The outward shift of the neighbours and defect formation energy of 7 oxygen vacancies were calculated with SevenNet-l3i5, using SevenNet, and are given in the table.

\begin{tabular}{lrrrr}
\hline
crystal & crystal structure & defect & mean outward shift of neighbours (Å) & defect formation energy (eV) \\
\hline
TiIrO4 & P-42\_1m & O vacancy (next to 1 Ir and 2 Ti), cell of 23 atoms & 0.15 & 2.867 \\
Zr2HfTiO8 & C222 & O vacancy (next to 1 Hf, 1 Ti and 1 Zr), cell of 35 atoms & 0.11 & 5.564 \\
Ba2CuHgO4 & P4/mmm & O vacancy (6-fold site), cell of 31 atoms & 0.01 & 2.095 \\
La3YO6 & P3m1 & O vacancy (site 5 of 6), cell of 29 atoms & -0.02 & 6.511 \\
GaInO3 & R-3 & O vacancy, cell of 39 atoms & -0.03 & 3.905 \\
Al2O3 & C2/m & O vacancy (site 1 of 3), cell of 29 atoms & -0.13 & 2.124 \\
B3BiO6 & C2 & O vacancy (site 2 of 3), cell of 29 atoms & -0.14 & 4.596 \\
\hline
\end{tabular}

Between defect formation energy and outward shift of the neighbours the table shows no evident link. The O vacancy in La3YO6 has the highest defect formation energy at 6.511 eV. The O vacancy in Ba2CuHgO4 has the lowest defect formation energy at 2.095 eV. The defect energies are for neutral defects, with atoms exchanged with the pure elements.